Here are 19 point defects in crystals that contain aluminium, each with its change in volume per atom, distance to the site's neighbours, density of states near the Fermi level and substitution energy as calculated with PBEsol in the unnamed plane-wave code.

| crystal | crystal structure | defect | change in volume (%) | mean distance to neighbours (Å) | DOS within 0.4 eV of the Fermi level (states/eV per atom) | substitution energy (eV) |
|---|---|---|---|---|---|---|
| MnAlFeAu | F-43m | Cu-doped, cell of 32 atoms | -1.47 | 2.5001 | 0.610 | 0.223 |
| TiAl4Mo | C2/m | Cr-doped, cell of 24 atoms | -0.89 | 2.7718 | 0.532 | 0.745 |
| TiAlCu2 | Heusler | Si-doped, cell of 32 atoms | -0.58 | 2.5458 | 0.485 | 0.404 |
| Mn3Al10 | P6_3/mmc | Si-doped, cell of 26 atoms | -0.40 | 2.7758 | 0.520 | 0.252 |
| NbAl5Ni2 | I4/mmm | Co-doped, cell of 32 atoms | -0.25 | 2.5553 | 0.326 | 0.041 |
| Al3NiCuPt | R3m | Zn-doped, cell of 24 atoms | -0.25 | 2.6859 | 0.514 | 0.711 |
| Al4Ag3 | I4/mmm | Au-doped, cell of 35 atoms | 0.04 | 2.8886 | 0.305 | -0.164 |
| AlAu4 | R-3m | Ga-doped, cell of 35 atoms | 0.07 | 2.8170 | 0.314 | 0.543 |
| Mn2AlB2 | Cmmm | Co-doped, cell of 25 atoms | 0.11 | 2.1313 | 0.572 | 0.451 |
| Ti2AlN | P6_3/mmc | F-doped, cell of 32 atoms | 0.55 | 2.1966 | 0.465 | 1.410 |
| MnAl2FeRh4 | P4/mmm | Ag-doped, cell of 32 atoms | 0.79 | 2.6248 | 0.511 | 1.673 |
| ThAl2Au2 | P4/nmm | Cd-doped, cell of 30 atoms | 0.80 | 2.6445 | 0.403 | 1.597 |
| NbAl3 | I4/mmm | Cd-doped, cell of 36 atoms | 0.90 | 2.8482 | 0.224 | 1.050 |
| Al3Co | P4/mmm | Zn-doped, cell of 32 atoms | 1.14 | 2.6113 | 0.481 | 1.465 |
| Ti4TaAl2C3 | R3m | Cl-doped, cell of 40 atoms | 1.15 | 2.2676 | 0.375 | 1.080 |
| Ga3AlAs4 | Pm-3m | Hg-doped, cell of 32 atoms | 1.42 | 2.7704 | 0.501 | 1.025 |
| LaAlNi4 | P-6m2 | Sn-doped, cell of 36 atoms | 1.57 | 2.5162 | 0.665 | 0.591 |
| Al2CoAg | P4/mmm | Pb-doped, cell of 32 atoms | 3.04 | 2.6475 | 0.384 | 2.485 |
| AlMoB | Cmcm | Cl-doped, cell of 30 atoms | 5.00 | 2.1653 | 0.272 | 6.186 |

The substitution energy mostly goes up with the change in volume per atom. Compare Sn-doped LaAlNi4 and F-doped Ti2AlN. The change in volume per atom is 1.57 % for Sn-doped LaAlNi4 and 0.55 % for F-doped Ti2AlN, so Sn-doped LaAlNi4 has the larger change in volume per atom. Still, its substitution energy of 0.591 eV is lower than the 1.410 eV of F-doped Ti2AlN. Defect energies refer to neutral defects, with atoms exchanged with the pure elements.